# Worked example: density of states near the Fermi level and mean nearest-neighbour distance of films with (100) faces that contain phosphorus

The table lists the density of states near the Fermi level and mean nearest-neighbour distance of 17 films with (100) faces that contain phosphorus. All values were calculated with PBE in Quantum ESPRESSO.

```
crystal,crystal structure,film,DOS within 0.2 eV of the Fermi level (states/eV per atom),mean nearest-neighbour distance (Å)
Cs2ZrAsP(100),Immm,10.4 Å,0.871,2.9203
CsFeMoP2(100),I-4m2,7.9 Å,0.602,2.5733
W3SbP2(100),–,"9 Å, Sb at the surface",0.624,2.5314
BaGaCuP2(100),I-4m2,5.9 Å,0.285,2.4996
TiNbP2(100),Imm2,9.9 Å,0.828,2.4621
WP(100),Pnma,5.8 Å,0.547,2.4415
WP2(100),C2/m,3.7 Å,0.579,2.4383
MoP2(100),C2/m,11.1 Å,0.399,2.4137
VMnP(100),P4/nmm,3.5 Å,1.136,2.3863
LiGaNi2P2(100),–,"8 Å, Ga at the surface",0.610,2.3615
LiCdNi2P2(100),–,"8 Å, Cd at the surface",0.657,2.3524
LaNi2P2(100),I4/mmm,4.0 Å,0.570,2.3485
Sr2ZnNiP2F2(100),–,"8 Å, Ni at the surface",0.304,2.3302
LiNiP(100),–,"8 Å, Li at the surface",0.591,2.3188
LiNi2AgP2(100),–,"8 Å, Ag at the surface",0.678,2.3129
W3P2C(100),–,"9 Å, C at the surface",0.612,2.3098
MnP(100),Pnma,5.2 Å,0.749,2.3083
```

Compare the density of states near the Fermi level with the mean nearest-neighbour distance. No clear pattern appears.